The table below lists the volume per atom and longitudinal speed of sound of 12 crystals of space group Pmn2_1. All values were calculated with PET-OMAD-S in UPET.

| crystal | volume per atom (Å³) | longitudinal speed of sound (km/s) |
|---|---|---|
| Hf2TiNbN4 | 10.642 | 6.431 |
| CdAg2SnS4 | 23.773 | 3.962 |
| Pt2SiSn | 16.947 | 4.179 |
| Mg2ZnCdHg2Te6 | 32.948 | 3.095 |
| Ge7Sn | 24.204 | 4.378 |
| PdPtSi2 | 14.703 | 5.059 |
| GaInSe2 | 23.969 | 3.001 |
| Li3SbO4 | 11.412 | 5.176 |
| GaInS2 | 21.351 | 3.586 |
| B2PN | 8.522 | 11.956 |
| InPt2As | 17.738 | 3.757 |
| IrSbS | 18.977 | 4.841 |

Of all crystals in the table, Mg2ZnCdHg2Te6 has the largest volume per atom, at 32.948 Å³. The smallest volume per atom belongs to B2PN, at 8.522 Å³. The longitudinal speed of sound mostly falls as the volume per atom rises. One exception is Ge7Sn. Its volume per atom of 24.204 Å³ exceeds the 21.351 Å³ of GaInS2, but its longitudinal speed of sound (4.378 km/s) is higher than that of GaInS2 (3.586 km/s). The tendency also fails for IrSbS and Pt2SiSn. The volume per atom is larger for IrSbS (18.977 Å³) than for Pt2SiSn (16.947 Å³). The longitudinal speed of sound, by contrast, is higher for IrSbS (4.841 km/s) than for Pt2SiSn (4.179 km/s).